# Calculated density of states near the Fermi level, formation energy and volume per atom across crystals of space group Pm that contain germanium

We run VASP 6.6.1 with PBEsol on 7 crystals of space group Pm that contain germanium and report their calculated density of states near the Fermi level, formation energy and volume per atom in the table. The formula alone fixes the mean atomic mass, so the calculations do not affect it.

| crystal | mean atomic mass (u) | DOS within 0.2 eV of the Fermi level (states/eV per atom) | formation energy (eV/atom) | volume per atom (Å³) |
|---|---|---|---|---|
| Zn3Pt3Ge2 | 115.8 | 0.323 | −0.3374 | 15.60 |
| ZrPdSiGe | 74.6 | 0.517 | −0.5422 | 16.67 |
| CoPtSiGe | 88.7 | 0.259 | −0.5723 | 13.69 |
| PdIrSiGe | 99.8 | 0.200 | −0.5798 | 14.98 |
| Pt3RuSi2Ge2 | 111.0 | 0.221 | −0.6125 | 15.13 |
| TiPt3Si3Ge | 98.7 | 0.553 | −0.6213 | 15.38 |
| ZrTi3Si2Ge2 | 54.5 | 0.370 | −0.7775 | 15.80 |

Where the volume per atom is larger, the density of states near the Fermi level is usually higher too. One exception involves ZrTi3Si2Ge2 and TiPt3Si3Ge. The volume per atom of ZrTi3Si2Ge2 is larger (15.80 Å³ against 15.38 Å³), but its density of states near the Fermi level is lower (0.370 states/eV per atom against 0.553 states/eV per atom).

The mean volume per atom reaches 14.95 Å³ among the 4 crystals that contain platinum and 15.82 Å³ among the rest. The volume per atom ranges from 13.69 Å³ for CoPtSiGe to 16.67 Å³ for ZrPdSiGe. The calculations do not tell whether each of these crystals can actually be made. Some of them exist only on paper.